Calculated values of mean nearest-neighbour distance, minimum direct gap and density across crystals of space group C2

Using r2SCAN as implemented in GPAW 26.7.0, we computed the mean nearest-neighbour distance, minimum direct gap and density of 15 crystals of space group C2. The table below summarizes these values.

| crystal | mean nearest-neighbour distance (Å) | minimum direct gap (eV) | density (g/cm³) |
|---|---|---|---|
| SiGeO4 | 1.677 | 5.12 | 2.97 |
| Si2GePbO8 | 1.679 | 2.61 | 4.31 |
| LuScSi2O7 | 1.728 | 5.39 | 4.86 |
| YInSi2O7 | 1.736 | 4.40 | 4.49 |
| Hf3Ge3N8 | 1.891 | 2.16 | 8.23 |
| Ga5As3N2 | 2.132 | 0.69 | 5.69 |
| Al2B3As5 | 2.168 | 1.94 | 4.48 |
| BaSr2Sn3O6 | 2.183 | 0.37 | 5.97 |
| ZrGeSn2Se4S4 | 2.377 | 1.72 | 3.92 |
| Ga2In3As5 | 2.515 | 0.37 | 5.48 |
| Zn4Hg2Te4SeS | 2.557 | 0.70 | 6.34 |
| In5As3P2 | 2.585 | 0.45 | 5.24 |
| Al2In4Sb3As3 | 2.586 | 0.63 | 5.18 |
| Cd4Hg2Te4SeS | 2.715 | 0.51 | 6.29 |
| Cd4Bi6ICl | 2.819 | 0.80 | 7.20 |

As a rule, though not without exceptions, a larger minimum direct gap goes along with a smaller mean nearest-neighbour distance in this set. Compare Cd4Bi6ICl with BaSr2Sn3O6. The minimum direct gap is larger for Cd4Bi6ICl (0.80 eV against 0.37 eV), but the mean nearest-neighbour distance of Cd4Bi6ICl is larger (2.819 Å against 2.183 Å). For the 4 crystals that contain silicon, the mean minimum direct gap comes to 4.38 eV, against 0.94 eV for all others.